**Calculated gap between filled and empty levels and substitution energy of selenium-doped crystals**

For 7 selenium-doped crystals, the gap between filled and empty levels and substitution energy below were calculated with rev-vdW-DF2 using Quantum ESPRESSO.

```
crystal	crystal structure	defect	gap between filled and empty levels (eV)	substitution energy (eV)
Mo4Te5S3	Pm	Se-doped, cell of 24 atoms	0.51	0.5
WMoTe2S2	P-6m2	Se-doped, cell of 24 atoms	0.00	0.3
As5P	Aem2	Se-doped, cell of 36 atoms	0.00	0.2
SnSb2Te2S2	R3m	Se-doped, cell of 28 atoms	0.12	-0.1
Ge4SnTe4S	R3m	Se-doped, cell of 30 atoms	0.60	-0.2
WMoTe4	P-6m2	Se-doped, cell of 24 atoms	0.74	-0.6
WTe2	P6_3/mmc	Se-doped, cell of 24 atoms	0.75	-0.7
```

The highest substitution energy belongs to Se-doped Mo4Te5S3 (0.5 eV), the lowest substitution energy to Se-doped WTe2 (−0.7 eV). Crystals with a larger gap between filled and empty levels mostly have a lower substitution energy. Se-doped Mo4Te5S3 and Se-doped As5P run against the tendency. Se-doped Mo4Te5S3 has the larger gap between filled and empty levels, 0.51 eV against 0.00 eV, yet the higher substitution energy, 0.5 eV against 0.2 eV. Averaged over the 4 crystals that contain sulfur, the substitution energy is 0.1 eV. Over the others it is −0.4 eV.

Each defect is neutral, and its energy is for exchange of atoms with the pure elements.